Table of density, mean nearest-neighbour distance and minimum direct gap: crystals that contain oxygen

The table gives density, mean nearest-neighbour distance and minimum direct gap for 12 crystals that contain oxygen, calculated with rev-vdW-DF2 in CP2K.

| crystal | structure | density (g/cm³) | mean nearest-neighbour distance (Å) | minimum direct gap (eV) |
|---|---|---|---|---|
| TiO2 | Fd-3m | 1.80 | 1.82 | 3.2 |
| TiSi2O6 | C2 | 2.63 | 1.65 | 4.3 |
| CaMgC2O6 | R-3 | 2.80 | 1.49 | 5.4 |
| MgCO3 | R-3c | 2.90 | 1.47 | 5.5 |
| CO2 | I-42d | 3.15 | 1.41 | 8.0 |
| NaScO2 | R-3m | 3.54 | 2.21 | 4.7 |
| GeO2 | I-42d | 3.62 | 1.78 | 3.8 |
| CaTiO3 | Amm2 | 3.85 | 1.99 | 2.8 |
| Ca2SnO4 | Imma | 4.11 | 2.16 | 2.2 |
| SrTiO3 | R3m | 5.01 | 2.07 | 2.5 |
| ZrHfO4 | Cmmm | 7.32 | 2.08 | 3.5 |
| HfTiPb2O6 | I4mm | 9.10 | 2.09 | 2.5 |

Of all entries, CO2 has the largest minimum direct gap (8.0 eV) and Ca2SnO4 the smallest (2.2 eV). A larger minimum direct gap tends to go with a smaller mean nearest-neighbour distance, with some exceptions. An exception is NaScO2. Its minimum direct gap, 4.7 eV, is larger than that of CaTiO3, 2.8 eV, but its mean nearest-neighbour distance, 2.21 Å, is larger than the 1.99 Å of CaTiO3. For the 3 crystals that contain carbon, the minimum direct gap averages 6.3 eV. The remaining crystals average 3.3 eV.